Using CP2K 2026.2, the work function, mean nearest-neighbour distance, density of states near the Fermi level and surface energy of 7 films with (001) faces were calculated with LDA. The results are set out in the table below.

| crystal | crystal structure | film | work function (eV) | mean nearest-neighbour distance (Å) | DOS within 0.2 eV of the Fermi level (states/eV per atom) | surface energy (J/m²) |
|---|---|---|---|---|---|---|
| LaC2(001) | I4/mmm | 16.3 Å | 4.37 | 1.705 | 0.332 | 1.081 |
| ZrGe(001) | Pnma | 10.8 Å | 4.14 | 2.672 | 0.508 | 1.666 |
| TiN(001) | rock salt | 4.2 Å | 2.96 | 2.022 | 0.511 | 1.849 |
| Cu(001) | fcc | 10.7 Å | 4.95 | 2.482 | 0.279 | 1.948 |
| Ti2N(001) | I4_1/amd | 11.1 Å | 3.75 | 2.022 | 0.613 | 2.373 |
| Mo2C(001) | Pbcn | 7.8 Å | 4.08 | 2.049 | 0.731 | 3.827 |
| ZrB12(001) | Fm-3m | 11.1 Å | 5.53 | 1.730 | 0.161 | 4.168 |

- The work function ranges from 2.96 eV for TiN(001) to 5.53 eV for ZrB12(001).
- There is a tendency for work function and density of states near the Fermi level to run in opposite directions: a larger work function generally comes with a lower density of states near the Fermi level.
- The tendency has exceptions. One is Mo2C(001), which has a larger work function than TiN(001) (4.08 eV against 2.96 eV) but a density of states near the Fermi level of 0.731 states/eV per atom, higher than the 0.511 states/eV per atom of TiN(001).